I ran 20 crystals of two elements through VASP at the PBE level. The table gives their mean nearest-neighbour distance and density. The mean atomic mass is not a result of the runs. It comes from the formula.

| crystal | mean nearest-neighbour distance (Å) | density (g/cm³) | mean atomic mass (u) |
|---|---|---|---|
| Ge3Sn (P-3m1) | 2.547 | 5.2 | 84.1 |
| Cu5Pt3 (P-6m2) | 2.455 | 13.1 | 112.9 |
| GeSn (I-4m2) | 2.883 | 6.7 | 95.7 |
| In2Cd3 (P-3m1) | 3.033 | 7.0 | 113.4 |
| SiGe (R3) | 2.430 | 4.2 | 50.4 |
| Si3N4 (I-43d) | 1.756 | 3.4 | 20.0 |
| Ni2Cu3 (P4/mmm) | 2.523 | 8.9 | 61.6 |
| AlIn (rock salt) | 2.898 | 4.8 | 70.9 |
| MgO (R-3m) | 2.124 | 3.5 | 20.2 |
| InFe3 (Cu3Au type) | 2.695 | 8.5 | 70.6 |
| SiGe3 (C2/m) | 2.445 | 4.4 | 61.5 |
| InPb (I-4m2) | 3.184 | 8.7 | 161.0 |
| YCu (Pnma) | 2.764 | 5.8 | 76.2 |
| FeNi3 (I4/mmm) | 2.503 | 8.7 | 58.0 |
| NaAu2 (cubic Laves) | 2.967 | 11.1 | 139.0 |
| Mg3Ag (Immm) | 2.863 | 3.7 | 45.2 |
| Mo3N2 (R-3m) | 2.156 | 9.2 | 63.2 |
| Si5Sn3 (R3m) | 2.522 | 4.0 | 62.1 |
| MgZn (CsCl type) | 2.861 | 4.1 | 44.8 |
| SnC7 (P-43m) | 1.718 | 5.2 | 25.3 |

The highest density in the table belongs to Cu5Pt3 (13.1 g/cm³). The lowest belongs to Si3N4 (3.4 g/cm³). If you sort by density, the mean atomic mass mostly rises along with it. A higher density tends to mean a higher mean atomic mass. Compare Ni2Cu3 with Ge3Sn. Ni2Cu3 has a higher density (8.9 g/cm³ against 5.2 g/cm³). Its mean atomic mass, though, is lower: 61.6 u against 84.1 u. Ge3Sn is less dense than Ni2Cu3 even though its atoms are heavier. The reason is that they take up more room: 27.1 Å³ per atom against 11.5 Å³.